# Calculated minimum direct gap, mean nearest-neighbour distance and density of crystals that contain magnesium

The table lists the minimum direct gap, mean nearest-neighbour distance and density of 17 crystals that contain magnesium, calculated with LAK in VASP 6.6.1. The formula alone fixes the mean atomic mass, so it is not a result of the calculations.

\begin{tabular}{lrrrrr}
\hline
crystal & structure & minimum direct gap (eV) & mean nearest-neighbour distance (Å) & density (g/cm³) & mean atomic mass (u) \\
\hline
MgSnO2 & P2\_1/m & 3.0 & 2.030 & 4.3 & 43.8 \\
MgZnO2 & R-3m & 3.8 & 2.120 & 5.2 & 30.4 \\
MgHf2O5 & Cmcm & 5.4 & 2.013 & 7.2 & 57.7 \\
MgHgS2 & R3m & 1.3 & 2.493 & 4.8 & 72.3 \\
MgHgTe2 & R3m & 0.5 & 2.848 & 5.5 & 120.0 \\
Mg2As2O7 & C2/m & 4.3 & 1.756 & 3.9 & 28.2 \\
Mg2AsCl & R3m & 0.4 & 2.533 & 2.5 & 39.7 \\
MgH2 & Pa-3 & 4.2 & 1.957 & 1.6 & 8.8 \\
MgZr2O5 & Cmcm & 5.1 & 2.032 & 4.3 & 35.8 \\
Mg3ZnO4 & Cmmm & 4.4 & 2.102 & 4.4 & 25.3 \\
MgSe2 & Pa-3 & 2.6 & 2.506 & 4.4 & 60.7 \\
MgHgSe2 & R3m & 0.8 & 2.624 & 5.5 & 95.7 \\
Mg2TiSnO6 & Pmm2 & 2.9 & 1.938 & 3.8 & 31.1 \\
MgHgTeSe & Pmm2 & 0.8 & 2.706 & 5.5 & 107.9 \\
Mg3Ti2ZnSi2O12 & P1 & 4.0 & 1.781 & 3.6 & 24.1 \\
KMgSb & P4/nmm & 1.7 & 3.174 & 3.2 & 61.7 \\
MgZnSe2 & R-3m & 1.3 & 2.716 & 5.1 & 61.9 \\
\hline
\end{tabular}

The minimum direct gap mostly falls as the mean nearest-neighbour distance rises: a larger mean nearest-neighbour distance tends to mean a smaller minimum direct gap. Exceptions exist. For Mg3ZnO4, the mean nearest-neighbour distance is 2.102 Å and the minimum direct gap 4.4 eV, for Mg2TiSnO6 they are 1.938 Å and 2.9 eV, so the mean nearest-neighbour distance of Mg3ZnO4 is larger while its minimum direct gap is larger. Likewise, KMgSb combines a larger mean nearest-neighbour distance than Mg2AsCl (3.174 Å against 2.533 Å) with a larger minimum direct gap (1.7 eV against 0.4 eV). Of all entries, MgHf2O5 has the largest minimum direct gap (5.4 eV) and Mg2AsCl the smallest (0.4 eV).